## Calculated mean nearest-neighbour distance and energy above the bulk of single layers that contain sulfur

The table lists the calculated mean nearest-neighbour distance and energy above the bulk of 8 single layers that contain sulfur, obtained with MACE-MPA-0+D3(BJ) in MACE.

```
crystal,mean nearest-neighbour distance (Å),energy above the bulk (J/m²)
Sn2Se3S,2.66,0.37
ZrSn2S6,2.58,0.42
SrBiS2F,2.55,0.80
HfS2,2.54,0.38
Mo3Te2Se3S,2.53,0.49
Ti2Sn3S10,2.49,0.45
W3Se2S4,2.44,0.53
AlInS3,2.42,0.32
```

In this set, the mean nearest-neighbour distance does not follow the energy above the bulk in any clear way.